Films with (001) faces: calculated surface energy and mean nearest-neighbour distance

Below are surface energy and mean nearest-neighbour distance for 20 films with (001) faces. All numbers come from PBEsol calculations run in VASP 6.6.1.

```
crystal       crystal structure    film  surface energy (J/m²)  mean nearest-neighbour distance (Å)
SnTe(001)             rock salt   9.4 Å                  0.280                                 3.04
BiSb(001)                  P2/c   9.6 Å                  0.329                                 2.92
CaSe(001)             rock salt  11.8 Å                  0.431                                 2.91
Fe2CoO3(001)             I4/mmm  12.6 Å                  0.559                                 2.07
TeO2(001)              P4_32_12   9.3 Å                  0.633                                 1.89
PtSn4(001)                 Ccce   9.6 Å                  0.799                                 2.68
AlGaO3(001)                C2/m   5.6 Å                  0.917                                 1.78
YNbO4(001)                 P2/c   7.9 Å                  0.995                                 1.93
Al5Co(001)                 P2/m  19.4 Å                  1.102                                 2.58
Mg4Ni3(001)                C2/m   5.3 Å                  1.288                                 2.43
ScN(001)              rock salt   9.0 Å                  1.350                                 2.17
TiGe2O6(001)                 C2   5.8 Å                  1.438                                 1.72
Zr(001)                     fcc   6.7 Å                  1.589                                 3.06
TiPt(001)                  Pmma  14.5 Å                  1.984                                 2.69
SiO2(001)              P4_32_12   7.0 Å                  2.060                                 1.59
IrSi(001)                  Pnma   6.3 Å                  2.412                                 2.37
IrO2(001)                rutile   6.3 Å                  2.592                                 1.91
MoSi2(001)               I4/mmm  15.7 Å                  2.628                                 2.56
HfPdSi(001)                Pnma  15.0 Å                  2.646                                 2.55
Ru(001)                     fcc  20.7 Å                  3.485                                 2.62
```

Plotted against each other, mean nearest-neighbour distance and surface energy show no clear pattern for these crystals.